## Formation energy and mean nearest-neighbour distance for a set of crystals of three elements

PBE calculations performed in the unnamed plane-wave code provide the formation energy and mean nearest-neighbour distance of the 12 crystals of three elements collected here. Of the quantities in the table, the mean atomic mass alone is fixed by the formula and is not a calculated result.

```json
[
  {"crystal": "TiV3O8", "structure": "Cm", "formation energy (eV/atom)": -2.522, "mean atomic mass (u)": 27, "mean nearest-neighbour distance (Å)": 1.8231},
  {"crystal": "MnSnO3", "structure": "R-3", "formation energy (eV/atom)": -1.490, "mean atomic mass (u)": 44, "mean nearest-neighbour distance (Å)": 2.0830},
  {"crystal": "Ti2AlN3", "structure": "C2/m", "formation energy (eV/atom)": -1.441, "mean atomic mass (u)": 27, "mean nearest-neighbour distance (Å)": 2.0453},
  {"crystal": "ZrSi2N4", "structure": "I-42d", "formation energy (eV/atom)": -1.077, "mean atomic mass (u)": 29, "mean nearest-neighbour distance (Å)": 1.7996},
  {"crystal": "YAuS3", "structure": "C2/c", "formation energy (eV/atom)": -0.955, "mean atomic mass (u)": 76, "mean nearest-neighbour distance (Å)": 2.4607},
  {"crystal": "Ba6GaN5", "structure": "P6_3/mcm", "formation energy (eV/atom)": -0.435, "mean atomic mass (u)": 80, "mean nearest-neighbour distance (Å)": 2.4809},
  {"crystal": "TaMoN2", "structure": "R-3m", "formation energy (eV/atom)": -0.434, "mean atomic mass (u)": 76, "mean nearest-neighbour distance (Å)": 2.1830},
  {"crystal": "CaSiGe", "structure": "R3m", "formation energy (eV/atom)": -0.423, "mean atomic mass (u)": 47, "mean nearest-neighbour distance (Å)": 2.6941},
  {"crystal": "In5As2P3", "structure": "R3m", "formation energy (eV/atom)": -0.234, "mean atomic mass (u)": 82, "mean nearest-neighbour distance (Å)": 2.6001},
  {"crystal": "FeHSe2", "structure": "P-1", "formation energy (eV/atom)": -0.038, "mean atomic mass (u)": 54, "mean nearest-neighbour distance (Å)": 2.0781},
  {"crystal": "GeSn4C3", "structure": "R3m", "formation energy (eV/atom)": 0.758, "mean atomic mass (u)": 73, "mean nearest-neighbour distance (Å)": 2.2639},
  {"crystal": "Au4N3Cl3", "structure": "C2", "formation energy (eV/atom)": 0.794, "mean atomic mass (u)": 94, "mean nearest-neighbour distance (Å)": 2.1383}
]
```

The formation energy ranges from -2.522 eV/atom for TiV3O8 to 0.794 eV/atom for Au4N3Cl3. A higher formation energy is, for most entries, accompanied by a higher mean atomic mass. Compared with Ba6GaN5, FeHSe2 combines a higher formation energy (-0.038 eV/atom versus -0.435 eV/atom) with a lower mean atomic mass (54 u versus 80 u), contrary to the tendency stated above. The tendency is also not followed by CaSiGe relative to YAuS3. The formation energy is higher for CaSiGe (-0.423 eV/atom) than for YAuS3 (-0.955 eV/atom), whereas the mean atomic mass is lower for CaSiGe (47 u) than for YAuS3 (76 u).